Calculations with r2SCAN in the unnamed code give the volume per atom, longitudinal speed of sound and transverse speed of sound shown here. The set holds 7 crystals that contain copper.

```
crystal       structure  volume per atom (Å³)  longitudinal speed of sound (km/s)  transverse speed of sound (km/s)
ScGaCu2O4         P-3m1                  11.8                               6.553                              3.17
CoCu3        Cu3Au type                  11.6                               5.228                              2.65
CuIr3             P-6m2                  13.7                               4.975                              2.59
AlCuSe2           I-42d                  21.6                               4.887                              2.57
Ga3CuAs2Se2       P-4m2                  22.3                               4.756                              2.67
TaCu3S4           I-42m                  18.7                               4.569                              2.04
Cu2HgSiTe4        I-42m                  28.0                               3.653                              1.93
```

Crystals with a higher longitudinal speed of sound mostly have a higher transverse speed of sound as well. The trend is not strict. Not every crystal fits. CuIr3 has a higher longitudinal speed of sound than Ga3CuAs2Se2 (4.975 km/s against 4.756 km/s), but a lower transverse speed of sound (2.59 km/s against 2.67 km/s). ScGaCu2O4 has the highest transverse speed of sound in the table, at 3.17 km/s. Cu2HgSiTe4 has the lowest transverse speed of sound, at 1.93 km/s.